How crystals of space group P3m1 that contain tellurium compare: density, minimum direct gap and lattice parameter a

We calculated the density, minimum direct gap and lattice parameter a of 6 crystals of space group P3m1 that contain tellurium. The method was revPBE, and the program was SIESTA. The results fill the table below.

| crystal | density (g/cm³) | minimum direct gap (eV) | a (Å) |
|---|---|---|---|
| Zn6TeS5 | 4.144 | 0.3 | 3.9998 |
| Zn2Cd4TeS5 | 4.619 | 0.4 | 4.1923 |
| Mg6TeS5 | 2.329 | 1.4 | 4.2027 |
| Cd4Pb2TeS5 | 5.139 | 1.2 | 4.3032 |
| Cd2TeSe | 5.178 | 0.3 | 4.6066 |
| MgCd3Te4 | 4.822 | 0.9 | 4.7368 |

- At the top for lattice parameter a stands MgCd3Te4, with 4.7368 Å. At the bottom stands Zn6TeS5, with 3.9998 Å.
- In most cases, the crystal with the larger lattice parameter a also has the higher density.
- Mg6TeS5 and Zn6TeS5 go against the trend. The lattice parameter a is 4.2027 Å for Mg6TeS5 and 3.9998 Å for Zn6TeS5. But the density is 2.329 g/cm³ for Mg6TeS5 and 4.144 g/cm³ for Zn6TeS5, so it is lower for Mg6TeS5.
- Zn2Cd4TeS5 and Mg6TeS5 have nearly the same lattice parameter a, 4.1923 Å and 4.2027 Å. Their density differs clearly, though: 4.619 g/cm³ against 2.329 g/cm³.